We calculated density, effective electron mass and band gap for 8 crystals that contain titanium with LDA, running CP2K. The values follow.

| crystal | structure | density (g/cm³) | electron mass (mₑ) | band gap (eV) |
|---|---|---|---|---|
| Zr2TiSi3O12 | P2 | 3.1 | 1.90 | 4.181 |
| ScTiInSiO7 | P1 | 4.3 | 0.89 | 3.435 |
| ZrTi3O8 | Pm | 3.0 | 1.62 | 2.999 |
| ZrTiPb2O6 | R3m | 8.3 | 1.20 | 2.522 |
| TiSnPb2O6 | Pmm2 | 8.8 | 0.68 | 2.145 |
| TiNiSi | half-Heusler | 5.5 | 0.86 | 0.831 |
| Ti2BrN2Cl | Pmm2 | 4.0 | 0.26 | 0.494 |
| Sc3Ti2N3O4 | I-4m2 | 4.3 | 0.52 | 0.339 |

Zr2TiSi3O12 has the largest band gap in the table, 4.181 eV. The smallest belongs to Sc3Ti2N3O4, with 0.339 eV. A larger band gap tends to go with a larger effective electron mass, though not without exceptions. An exception is ScTiInSiO7. Its band gap, 3.435 eV, is larger than that of ZrTi3O8, 2.999 eV, but its effective electron mass, 0.89 mₑ, is smaller than the 1.62 mₑ of ZrTi3O8.